### Results for films that contain zinc: electron affinity and minimum direct gap

We calculated the electron affinity and minimum direct gap of 11 films that contain zinc. The calculations used HSE06 and were run in VASP. These calculations start from structures relaxed with a different method, PBE.

```
crystal          crystal structure                    film  electron affinity (eV)  minimum direct gap (eV)
ZnGeP2(110)                  I-42d                   3.9 Å                    4.14                     2.07
ZnBeO2(11-20)                 P3m1                   7.4 Å                    3.02                     4.13
ZnO(11-20)                wurtzite                   9.9 Å                    4.41                     2.85
ZnSe(110)              zinc blende                  12.2 Å                    3.63                     2.71
ZnHgSeS(11-20)                P3m1                   4.1 Å                    3.63                     2.99
ZnCdO2(11-20)                 P3m1                   6.9 Å                    4.57                     2.23
ZnCdTe2(11-20)                P3m1                   6.7 Å                    3.30                     2.69
Zn3Se2S(110)                     –  12 Å, S at the surface                    3.71                     2.66
ZnHgTeSe(11-20)                R3m                   8.8 Å                    4.02                     1.76
Mg3ZnO4(110)                P4/mmm                   4.3 Å                    2.24                     4.19
ZnTe(11-20)               wurtzite                   4.4 Å                    2.65                     3.51
```

As a tendency, the electron affinity is smaller in crystals whose minimum direct gap is larger. ZnO(11-20) and Zn3Se2S(110) break the tendency. With 2.85 eV, ZnO(11-20) has a larger minimum direct gap than Zn3Se2S(110), which has 2.66 eV. Yet the electron affinity of ZnO(11-20), 4.41 eV, is larger than that of Zn3Se2S(110), 3.71 eV. The largest minimum direct gap belongs to Mg3ZnO4(110), at 4.19 eV. The smallest belongs to ZnHgTeSe(11-20), at 1.76 eV.